Degree of spin polarisation near the Fermi level, formation energy, lattice parameter a and density computed for crystals of space group F-43m that contain nickel

The degree of spin polarisation near the Fermi level, formation energy, lattice parameter a and density given below for 9 crystals of space group F-43m that contain nickel come from calculations with PBEsol in VASP 6.6.1.

```json
[
  {"crystal": "TiNi4Mo", "degree of spin polarisation (%)": 0.46, "formation energy (eV/atom)": -0.16, "a (Å)": 6.598, "density (g/cm³)": 8.756},
  {"crystal": "AlNiRhRu", "degree of spin polarisation (%)": 1.80, "formation energy (eV/atom)": -0.31, "a (Å)": 5.865, "density (g/cm³)": 9.534},
  {"crystal": "CoNi2Ru", "degree of spin polarisation (%)": 6.65, "formation energy (eV/atom)": 0.26, "a (Å)": 5.671, "density (g/cm³)": 10.105},
  {"crystal": "LaGdNi4", "degree of spin polarisation (%)": 9.81, "formation energy (eV/atom)": -0.38, "a (Å)": 7.159, "density (g/cm³)": 9.612},
  {"crystal": "CoNiCuSn", "degree of spin polarisation (%)": 23.01, "formation energy (eV/atom)": 0.03, "a (Å)": 5.895, "density (g/cm³)": 9.725},
  {"crystal": "MnGaNiPt", "degree of spin polarisation (%)": 28.99, "formation energy (eV/atom)": -0.37, "a (Å)": 5.951, "density (g/cm³)": 11.926},
  {"crystal": "HfCoNiRu", "degree of spin polarisation (%)": 61.20, "formation energy (eV/atom)": -0.14, "a (Å)": 6.023, "density (g/cm³)": 12.075},
  {"crystal": "ErNi4Au", "degree of spin polarisation (%)": 62.20, "formation energy (eV/atom)": -0.33, "a (Å)": 6.847, "density (g/cm³)": 12.396},
  {"crystal": "CoNi2Pd", "degree of spin polarisation (%)": 75.07, "formation energy (eV/atom)": 0.17, "a (Å)": 5.723, "density (g/cm³)": 10.019}
]
```

The degree of spin polarisation near the Fermi level and the density broadly rise together: a higher degree of spin polarisation near the Fermi level usually comes with a higher density. CoNiCuSn and CoNi2Ru run against this tendency. Although the degree of spin polarisation near the Fermi level of CoNiCuSn is higher, 23.01 % as against 6.65 %, its density (9.725 g/cm³) is lower than that of CoNi2Ru (10.105 g/cm³).

CoNi2Pd likewise breaks the pattern when set beside MnGaNiPt. With 75.07 %, its degree of spin polarisation near the Fermi level is higher than the 28.99 % of MnGaNiPt, but its density (10.019 g/cm³) is lower than that of MnGaNiPt (11.926 g/cm³). Across the table, the degree of spin polarisation near the Fermi level ranges from 0.46 % for TiNi4Mo to 75.07 % for CoNi2Pd.